**Computed distance to the site's neighbours, density of states near the Fermi level and substitution energy of selected point defects in crystals that contain zirconium**

Listed are 6 point defects in crystals that contain zirconium with their distance to the site's neighbours, density of states near the Fermi level and substitution energy, as calculated by PBEsol in the unnamed code.

```
crystal,crystal structure,defect,mean distance to neighbours (Å),DOS within 0.4 eV of the Fermi level (states/eV per atom),substitution energy (eV)
Zr4HfN4,I4/m,"Ta-doped, cell of 36 atoms",2.21,0.39,0.8
Zr3O,P6_322,"Cl-doped, cell of 24 atoms",2.44,0.70,4.2
ZrN,rock salt,"Ag-doped, cell of 54 atoms",2.40,0.29,5.5
ZrHfV4,F-43m,"Ti-doped, cell of 24 atoms",2.99,1.80,0.2
Zr2Al4C5,R-3m,"N-doped, cell of 33 atoms",2.05,0.12,-3.5
ZrHfN2,P-6m2,"Mo-doped, cell of 36 atoms",2.22,0.27,3.0
```

On the whole, the density of states near the Fermi level is higher where the distance to the site's neighbours is larger, although the tendency is not strict. An exception is seen for Ag-doped ZrN and Ta-doped Zr4HfN4: Ag-doped ZrN has the larger distance to the site's neighbours of the two (2.40 Å against 2.21 Å), yet its density of states near the Fermi level is lower (0.29 states/eV per atom against 0.39 states/eV per atom). For Ti-doped ZrHfV4, a distance to the site's neighbours of 2.99 Å is obtained, the largest in the table. The smallest, 2.05 Å, is obtained for N-doped Zr2Al4C5.

The energies listed are for neutral defects, with the pure elements as the source and sink of atoms.